The table below lists the calculated surface energy and mean nearest-neighbour distance of 13 films with (010) faces, obtained with SevenNet-0 in SevenNet 0.13.0.

| crystal | crystal structure | film | surface energy (J/m²) | mean nearest-neighbour distance (Å) |
|---|---|---|---|---|
| SrCa4O5(010) | C2/m | 3.4 Å | 1.00 | 2.174 |
| TiVSi4(010) | Amm2 | 3.5 Å | 1.77 | 2.481 |
| VNiPt(010) | Imm2 | 3.7 Å | 2.32 | 2.439 |
| HfO2(010) | P2_1/c | 5.2 Å | 2.29 | 1.978 |
| Co2Si(010) | Pnma | 3.7 Å | 2.11 | 2.341 |
| In6Sb2AsP3(010) | Cm | 19.5 Å | 0.31 | 2.630 |
| Sc2TiSiO7(010) | Cm | 4.3 Å | 1.33 | 1.789 |
| ZrHf2CN2(010) | Imm2 | 6.8 Å | 1.42 | 2.255 |
| Al2AsP(010) | Cm | 6.0 Å | 0.71 | 2.361 |
| ScTaO4(010) | C2/c | 10.8 Å | 0.81 | 1.943 |
| Fe3CoNi2(010) | C2/m | 3.6 Å | 1.81 | 2.387 |
| Al6CoNiRu4(010) | Cmmm | 6.2 Å | 2.15 | 2.454 |
| Al4SbAs2P(010) | Cm | 10.2 Å | 0.56 | 2.422 |

The largest mean nearest-neighbour distance in the table belongs to In6Sb2AsP3(010) (2.630 Å), and the smallest to Sc2TiSiO7(010) (1.789 Å). Within this table, the surface energy and the mean nearest-neighbour distance show no clear relation to each other.